Computed band gap and effective hole mass: crystals of three elements

For 8 crystals of three elements, band gap and effective hole mass were calculated with mBJ in VASP and are tabulated below. Relaxation of the structures was done earlier with PBE. The mean atomic mass is not a calculated result but follows from the formula.

```
crystal	structure	band gap (eV)	hole mass (mₑ)	mean atomic mass (u)
KNbSe3	R3m	0.35	0.591	74
YSc2N3	Immm	1.00	0.406	37
YAlN2	R-3m	1.64	0.540	36
Y2Mg3As4	P-43m	1.84	0.607	61
Ga4AsP3	Amm2	2.10	0.253	56
GaBiO3	P6_3/mmc	2.57	1.469	65
YAgO2	R-3m	2.75	1.401	57
ZrHfO4	Cmmm	4.54	2.250	56
```

With 2.250 mₑ, ZrHfO4 tops the table in effective hole mass. At the bottom is Ga4AsP3, with 0.253 mₑ. Crystals whose effective hole mass is larger tend to have a larger band gap as well. An exception: KNbSe3 has the larger effective hole mass (0.591 mₑ against 0.253 mₑ for Ga4AsP3) but a smaller band gap (0.35 eV against 2.10 eV). The 3 crystals that contain oxygen have a mean effective hole mass of 1.707 mₑ, the others one of 0.479 mₑ.